This table gives calculated values of the Young's modulus and Poisson's ratio for 10 crystals that contain silicon. The calculations used PET-OMAD-S and were carried out in UPET.

| crystal | structure | Young's modulus (GPa) | Poisson's ratio |
|---|---|---|---|
| WMoSi4 | C2/m | 389 | 0.19 |
| Mg3ZnSi4N8 | P1 | 261 | 0.25 |
| TiSi2 | Fddd | 245 | 0.20 |
| HfTaSi | Fmmm | 239 | 0.25 |
| ScSi | Cmcm | 171 | 0.22 |
| Si7C | P3m1 | 142 | 0.26 |
| Si4Ge4SnC | Cm | 115 | 0.27 |
| SiGe2Pb | I-42d | 69 | 0.29 |
| Ba2Si | Pnma | 34 | 0.26 |
| PdSi2 | fluorite | 16 | 0.48 |

The Poisson's ratio ranges from 0.19 for WMoSi4 to 0.48 for PdSi2. A higher Poisson's ratio is, for the most part, accompanied by a lower Young's modulus. One deviation concerns Mg3ZnSi4N8 and ScSi. The Poisson's ratio is higher for Mg3ZnSi4N8, at 0.25 against 0.22, but the Young's modulus of Mg3ZnSi4N8, 261 GPa, is higher than that of ScSi, 171 GPa.